LAK calculations in VASP 6.6.1 gave the density, band gap and formation energy listed here for 9 crystals of space group Im-3m.

\begin{tabular}{lrrr}
\hline
crystal & density (g/cm³) & band gap (eV) & formation energy (eV/atom) \\
\hline
Cs4CaPb3Br12 & 4.33 & 3.1 & -1.841 \\
Cs4SnPb3Br12 & 4.39 & 1.9 & -1.621 \\
Cs4GePb3Br12 & 4.44 & 2.0 & -1.582 \\
Cs4CdPb3Br12 & 4.54 & 2.3 & -1.662 \\
Al4Ru3Os & 9.15 & 0.0 & -0.688 \\
Al4RuOs3 & 11.88 & 0.0 & -0.564 \\
ZrGa3Ir4 & 14.47 & 0.0 & -0.575 \\
AlGa3Ir4 & 14.88 & 0.0 & -0.602 \\
Ga3Ir4Si & 14.91 & 0.0 & -0.369 \\
\hline
\end{tabular}

At the top of the range in formation energy stood Ga3Ir4Si with -0.369 eV/atom, and at the bottom Cs4CaPb3Br12 with -1.841 eV/atom. A tendency showed between band gap and formation energy: as one rose, the other mostly fell. The comparison of Cs4GePb3Br12 with Cs4SnPb3Br12 ran the other way. With 2.0 eV against 1.9 eV, Cs4GePb3Br12 had the larger band gap, yet its formation energy of -1.582 eV/atom was higher than the -1.621 eV/atom of Cs4SnPb3Br12. Crystals that contain lead, 4 in all, averaged -1.676 eV/atom in formation energy, against -0.560 eV/atom for the remaining ones.